Calculated change in volume per atom and distance to the site's neighbours of point defects in crystals that contain silver

The table lists the change in volume per atom and distance to the site's neighbours of 12 point defects in crystals that contain silver, as calculated with r2SCAN in VASP 6.6.1.

\begin{tabular}{lrrrr}
\hline
crystal & crystal structure & defect & change in volume (\%) & mean distance to neighbours (Å) \\
\hline
Ta2Al5Ag & P4/mmm & Cu-doped, cell of 32 atoms & -1.23 & 2.784 \\
CsAg2Br3 & Cmcm & Cl-doped, cell of 24 atoms & -0.88 & 2.742 \\
ZnAg3 & P6\_3/mmc & 16.7\% Cu & -0.73 & 2.834 \\
In2Ag & I4/mcm & 6.25\% Cd & -0.31 & 3.357 \\
Ag2Te & P2\_1/c & Bi-doped, cell of 24 atoms & -0.16 & 2.986 \\
ScZrAgS4 & Imma & Cl-doped, cell of 28 atoms & 0.27 & 2.763 \\
Ag3Au3Sn2 & P-6m2 & Sb-doped, cell of 24 atoms & 0.51 & 3.033 \\
AgPtRu2 & P3m1 & 5.56\% Au & 0.66 & 2.753 \\
In3Ag12Au & Pmmm & 8.33\% Cd & 1.13 & 2.973 \\
AlAgS2 & I-42d & Sb-doped, cell of 32 atoms & 2.40 & 2.651 \\
AlAgTe2 & I-42d & 25\% Hg & 3.09 & 2.980 \\
Ag2Se & P2\_12\_12\_1 & Pb-doped, cell of 24 atoms & 4.09 & 3.217 \\
\hline
\end{tabular}

The change in volume per atom and the distance to the site's neighbours do not appear to be related in any clear way here. The distance to the site's neighbours ranges from 2.651 Å for Sb-doped AlAgS2 to 3.357 Å for In2Ag with 6.25% Cd.